Computed density, net spin moment per atom and elastic constant C33 of crystals that contain cobalt

Below are density, net spin moment per atom and elastic constant C33 of 11 crystals that contain cobalt. They come from r2SCAN calculations run in the unnamed code.

```
crystal      structure  density (g/cm³)  net moment per atom (μB)  C33 (GPa)
Co7Ni2           P-31m            9.160                      1.57     425.00
Al6Co3PtRu2     P4/mmm            8.118                      0.06     345.53
Co3Ni2Pt      I4_1/amd           11.700                      1.27     313.56
AlFeCo2        Heusler            7.357                      1.25     303.26
Co4W              I4/m           12.053                      1.07     275.74
GaCoCuRu          P4mm            9.862                      0.55     241.61
CoPtH6             R-3            7.571                      0.12     116.05
MnCoF6             R-3            4.000                      0.75     104.97
CoPtF6             R-3            6.232                      0.38      91.82
CoPtCl6            R-3            4.628                      0.38      89.61
CoPtBr6            R-3            6.030                      0.38      75.59
```

Of all entries, Co7Ni2 has the highest elastic constant C33 (425.00 GPa). CoPtBr6 has the lowest (75.59 GPa). Where the elastic constant C33 is higher, the density is usually higher too. Co7Ni2 and Co4W go against the tendency. The elastic constant C33 is higher for Co7Ni2, at 425.00 GPa against 275.74 GPa. Its density is still lower, at 9.160 g/cm³ against 12.053 g/cm³.